Shear modulus and Debye temperature computed for elemental crystals

The following table gives calculated values of shear modulus and Debye temperature for 10 elemental crystals. All calculations used optB86b-vdW and were run in VASP 6.6.1.

```
crystal,structure,shear modulus (GPa),elastic Debye temperature (K)
Sn,diamond,20.5,194.0
Sn,P6_3/mmc,21.3,197.9
Au,fcc,21.6,140.2
Ge,I4/mmm,29.4,280.6
Si,I4/mmm,45.5,545.5
Si,diamond,62.0,627.4
Co,fcc,108.7,517.0
Ru,fcc,189.3,542.6
Os,hcp,265.5,470.8
C,diamond,514.9,2205.2
```

The Debye temperature ranges from 140.2 K for Au to 2205.2 K for C. Crystals with a higher Debye temperature tend to have a higher shear modulus as well. The trend does not hold for every pair. Si (I4/mmm) has the higher Debye temperature (545.5 K against 470.8 K), yet its shear modulus is lower than that of Os (45.5 GPa against 265.5 GPa).